The following table gives calculated values of minimum direct gap, mean nearest-neighbour distance and ionisation energy for 6 films with (100) faces. The calculations were carried out in the unnamed plane-wave code at the r2SCAN+D3(BJ) level.

```
crystal,crystal structure,film,minimum direct gap (eV),mean nearest-neighbour distance (Å),ionisation energy (eV)
CdSO4(100),Pmn2_1,13.0 Å,4.10,1.6013,7.919
ScZrTaO6(100),P4_2nm,7.2 Å,3.97,1.9556,7.902
ZrTiO4(100),I-4m2,7.8 Å,3.71,1.9059,7.032
BaBiClO2(100),Cmcm,11.6 Å,2.29,2.4318,6.226
ZrSO(100),P4/nmm,14.4 Å,1.63,2.3176,6.120
Ag2HgGeSe4(100),I-42m,5.9 Å,1.44,2.4126,5.891
```

The calculated mean nearest-neighbour distance reaches its largest value for BaBiClO2(100), namely 2.4318 Å, and its smallest for CdSO4(100), namely 1.6013 Å. A general tendency emerges from the data, in that a lower ionisation energy is usually found in crystals with a larger mean nearest-neighbour distance. An exception to the trend appears when ScZrTaO6(100) is compared with ZrTiO4(100). The mean nearest-neighbour distance of ScZrTaO6(100), 1.9556 Å, is larger than that of ZrTiO4(100), 1.9059 Å, and still its ionisation energy is higher, 7.902 eV against 7.032 eV.